What follows is a set of 8 crystals that contain scandium, with the effective hole mass, mean nearest-neighbour distance and band gap of each worked out by calculation with r2SCAN in VASP. Whether all of these crystals can be made is a question that calculations of this sort leave open. Some have never existed outside a computer.

```
crystal             hole mass (mₑ)  mean nearest-neighbour distance (Å)  band gap (eV)
Y3ScZrHfO10 (Cm)               1.8                                2.101           4.85
ScAl3N4 (P-43m)                2.0                                1.933           3.73
ScAl2GaIn2N6 (Cm)              2.0                                1.968           2.02
Y3Sc2GaN6 (P2/m)               0.4                                2.249           0.81
YSc6InN8 (C2/m)                0.4                                2.248           0.80
Sc6AlIn3N10 (Amm2)             0.6                                2.196           0.79
Sc3C2I (P-3m1)                 0.4                                2.438           0.64
YScAl2N4 (P4mm)                0.4                                1.987           0.63
```

Y3ScZrHfO10 has the largest band gap in the table, 4.85 eV, and YScAl2N4 the smallest band gap, 0.63 eV. Where the effective hole mass is larger, the band gap is usually larger as well. One pair that breaks the pattern is Sc6AlIn3N10 and Y3Sc2GaN6. Although Sc6AlIn3N10 has a larger effective hole mass (0.6 mₑ, compared with 0.4 mₑ for Y3Sc2GaN6), its band gap is smaller (0.79 eV, compared with 0.81 eV).